The table covers 15 crystals of space group P1. Each row gives the density, Debye temperature and longitudinal speed of sound as calculated with MACE-MPA-0 in MACE.

```
crystal        density (g/cm³)  elastic Debye temperature (K)  longitudinal speed of sound (km/s)
Si2AsP3O14                 3.7                         774.37                               8.640
HfTiV2O8                   5.7                         533.70                               6.745
Si6GeSnC4                  4.0                         516.79                               7.144
Li4Ge3SnN4O4               4.2                         503.91                               5.857
ScInSiGeO7                 4.4                         501.87                               6.905
TaSbO5                     6.4                         489.81                               6.739
Si3GeC2S2O2                2.8                         459.97                               5.752
Mg2Zn5CdO8                 5.0                         383.09                               5.728
ZrHf2Ge3N8                 7.3                         372.00                               4.961
MgZnCd2O4                  5.4                         318.50                               5.095
CoCuAgRh                   9.9                         304.07                               4.526
TiSiSnO6                   3.2                         272.51                               3.610
K8TiPbO8                   3.1                         259.24                               4.130
MgZnCd2Te2Se2              4.9                         190.42                               3.537
GaInAg2TeSe3               5.5                         170.18                               3.258
```

There is a tendency for the longitudinal speed of sound to be higher where the Debye temperature is higher. The trend breaks for HfTiV2O8 and Si6GeSnC4. Although HfTiV2O8 has the higher Debye temperature of the two (533.70 K and 516.79 K), its longitudinal speed of sound is lower, at 6.745 km/s against 7.144 km/s. Si2AsP3O14 has the highest Debye temperature in the table at 774.37 K, and GaInAg2TeSe3 the lowest Debye temperature at 170.18 K.